**A data brief on crystals that contain scandium: mean nearest-neighbour distance and band gap**

The table below gives the mean nearest-neighbour distance and band gap of 7 crystals that contain scandium, calculated with PBE in CP2K. The mean atomic mass in the table follows from the chemical formula alone.

```
crystal,structure,mean nearest-neighbour distance (Å),mean atomic mass (u),band gap (eV)
Sc6TaNbO14,C2,2.02,34.89,3.1
ScInO3,R3,2.11,41.55,2.8
CuScO2,R-3m,1.92,35.12,2.1
K2LaScTe4,C2/m,3.17,96.56,1.1
Sc4In2BN7,Imm2,2.09,37.02,0.3
Sc3NiC4,Immm,1.88,30.20,0.0
ScHf5,P-62m,3.15,156.23,0.0
```

The largest mean nearest-neighbour distance in the table belongs to K2LaScTe4, at 3.17 Å, and the smallest to Sc3NiC4, at 1.88 Å. In most cases, a crystal whose mean atomic mass is higher also has a larger mean nearest-neighbour distance. One exception is CuScO2. Its mean atomic mass of 35.12 u is higher than the 34.89 u of Sc6TaNbO14, but its mean nearest-neighbour distance, 1.92 Å, is smaller than that of Sc6TaNbO14, 2.02 Å.

The calculations do not settle whether these crystals can all be made, and some are purely hypothetical.